What follows is a table of elastic constant C33 and elastic constant C44 for 15 crystals of three elements, computed with CP2K at the LDA level. The mean atomic mass listed here follows from the formula and is therefore independent of the calculations.

\begin{tabular}{lrrrr}
\hline
crystal & structure & mean atomic mass (u) & C33 (GPa) & C44 (GPa) \\
\hline
GeSnTe4 & P-3m1 & 117 & 77.7 & 16 \\
Cd2TeSe & P3m1 & 108 & 82.4 & 12 \\
Ge2Sb2Se5 & P-3m1 & 87 & 67.7 & 42 \\
SbAsSe3 & R3m & 87 & 57.3 & 37 \\
GaAlSb2 & R3m & 85 & 112.3 & 29 \\
GaAlSb2 & P3m1 & 85 & 121.4 & 26 \\
KScTe2 & R-3m & 85 & 59.9 & 26 \\
Sn2Se3S & P3m1 & 84 & 31.7 & 12 \\
Cd2SeS & R-3m & 84 & 121.8 & 42 \\
TiSnSe4 & P3m1 & 80 & 32.1 & 6 \\
ZnPbO2 & P4mm & 76 & 24.7 & 7 \\
Sc2Ge2Se5 & P-3m1 & 70 & 62.7 & 16 \\
GaInN2 & P3m1 & 53 & 327.8 & 62 \\
SiSeS & P3m1 & 46 & 33.3 & 11 \\
KSbO3 & R-3 & 42 & 100.4 & 27 \\
\hline
\end{tabular}

Of all entries, GaInN2 has the highest elastic constant C44, at 62 GPa, while TiSnSe4 has the lowest elastic constant C44, at 6 GPa. A higher elastic constant C44 mostly goes together with a higher elastic constant C33 in this set, with some exceptions. One departure from this trend is Ge2Sb2Se5: its elastic constant C44 of 42 GPa is higher than that of GaAlSb2 (P3m1) (26 GPa), yet its elastic constant C33, 67.7 GPa, is lower than the 121.4 GPa of GaAlSb2 (P3m1). Another case of this kind involves SbAsSe3 and Cd2TeSe. With 37 GPa, the elastic constant C44 of SbAsSe3 is higher than the 12 GPa found for Cd2TeSe, and yet the elastic constant C33 of SbAsSe3 (57.3 GPa) is lower than that of Cd2TeSe (82.4 GPa). Taken together, the 3 crystals in the table that contain gallium reach a mean elastic constant C44 of 39 GPa, while the others average 21 GPa.